8 crystals that contain copper, each with its elastic constant C33, Fermi velocity and elastic constant C13. The numbers come from my r2SCAN calculations in the unnamed code.

| crystal | C33 (GPa) | mean Fermi velocity (×10⁵ m/s) | C13 (GPa) |
|---|---|---|---|
| NbCu2Ir (P4/mmm) | 215 | 3.680 | 173.4 |
| Cu2AgIr (I-4m2) | 229 | 2.849 | 161.2 |
| NiCu2Ag (I4/mmm) | 186 | 6.117 | 143.9 |
| ZrCuN2 (P3m1) | 333 | 2.387 | 105.8 |
| AlCuAg2 (P3m1) | 195 | 9.042 | 78.7 |
| LaCu2 (P6/mmm) | 83 | 5.695 | 51.8 |
| InCu2Sb (P-6m2) | 164 | 10.193 | 50.4 |
| CaCuO2 (P4/mmm) | 199 | 6.844 | 34.2 |

Crystals with a higher elastic constant C33 mostly have a lower Fermi velocity. AlCuAg2 and LaCu2 go against this. AlCuAg2 has the higher elastic constant C33 (195 GPa against 83 GPa), yet its Fermi velocity is higher: 9.042 ×10⁵ m/s against 5.695 ×10⁵ m/s. InCu2Sb has the highest Fermi velocity in the table, 10.193 ×10⁵ m/s. ZrCuN2 has the lowest, 2.387 ×10⁵ m/s.